For 7 crystals of space group P3m1 that contain arsenic, lattice parameter a, minimum direct gap and density were calculated with WC, using Quantum ESPRESSO 7.5. The results are collected below.

```
crystal	a (Å)	minimum direct gap (eV)	density (g/cm³)
CaMg2AsP	4.279	1.929	2.9
SrMg2AsP	4.342	1.829	3.4
BaMg2AsP	4.410	1.655	3.8
AlInAsP	4.078	1.100	4.3
Al2InAs3	4.104	0.821	4.5
Ga2BSbAs2	3.895	0.666	5.5
Al2SbAs	4.172	0.384	4.0
```

The largest lattice parameter a belongs to BaMg2AsP with 4.410 Å, the smallest lattice parameter a to Ga2BSbAs2 with 3.895 Å. For most crystals, the higher the density, the smaller the lattice parameter a.

The trend does not always hold. BaMg2AsP has a higher density than CaMg2AsP (3.8 g/cm³ against 2.9 g/cm³), yet its lattice parameter a is larger: 4.410 Å compared with 4.279 Å. The 3 crystals that contain magnesium have a mean lattice parameter a of 4.344 Å, the others one of 4.062 Å. In CaMg2AsP 4.279 Å, SrMg2AsP 4.342 Å, BaMg2AsP 4.410 Å, each step down the group raises the lattice parameter a.